## Minimum direct gap, electron affinity and ionisation energy for films that contain phosphorus

We calculated the minimum direct gap, electron affinity and ionisation energy of 12 films that contain phosphorus with r2SCAN, using GPAW. The values are collected below. The crystal structures were relaxed beforehand with PBEsol.

\begin{tabular}{lrrrrr}
\hline
crystal & crystal structure & film & minimum direct gap (eV) & electron affinity (eV) & ionisation energy (eV) \\
\hline
AlGaInP3(11-20) & P3m1 & 4.0 Å & 2.384 & 3.67 & 5.942 \\
Al3AsP2(11-20) & P3m1 & 9.8 Å & 1.339 & 4.64 & 5.833 \\
Al2GaInP4(010) & Cm & 7.9 Å & 1.937 & 4.15 & 5.823 \\
GaInP2(11-20) & R3m & 4.0 Å & 2.355 & 3.62 & 5.745 \\
AlGaSbP(11-20) & P3m1 & 4.1 Å & 1.950 & 3.85 & 5.685 \\
Ga4InAs2P3(010) & Cm & 4.0 Å & 2.156 & 3.62 & 5.627 \\
GaP(110) & zinc blende & 13.5 Å & 2.002 & 4.36 & 5.583 \\
Ga2InP3(010) & Imm2 & 11.8 Å & 1.893 & 4.41 & 5.553 \\
Ga2AsP(100) & Pmn2\_1 & 5.9 Å & 0.537 & 4.90 & 5.441 \\
InP(110) & zinc blende & 6.2 Å & 1.318 & 4.59 & 5.396 \\
Ga2InAs2P(11-20) & P3m1 & 6.1 Å & 0.906 & 4.73 & 5.362 \\
SrCaPBr(110) & P4/mmm & 12.3 Å & 0.789 & 2.60 & 3.386 \\
\hline
\end{tabular}

Sorting by ionisation energy roughly sorts by minimum direct gap too: a higher ionisation energy mostly goes with a larger minimum direct gap. An exception appears with Al3AsP2(11-20), whose ionisation energy of 5.833 eV exceeds that of Ga4InAs2P3(010) (5.627 eV). Its minimum direct gap, 1.339 eV, is nevertheless smaller than that of Ga4InAs2P3(010), 2.156 eV. Al2GaInP4(010) and GaP(110) also go against the trend: Al2GaInP4(010) has the higher ionisation energy (5.823 eV against 5.583 eV), yet its minimum direct gap is smaller than that of GaP(110) (1.937 eV against 2.002 eV). The mean minimum direct gap is 1.791 eV for the 9 crystals that contain gallium and 1.149 eV for all others. Al3AsP2(11-20) and GaInP2(11-20) have nearly the same ionisation energy (5.833 eV and 5.745 eV) but clearly different minimum direct gaps (1.339 eV and 2.355 eV).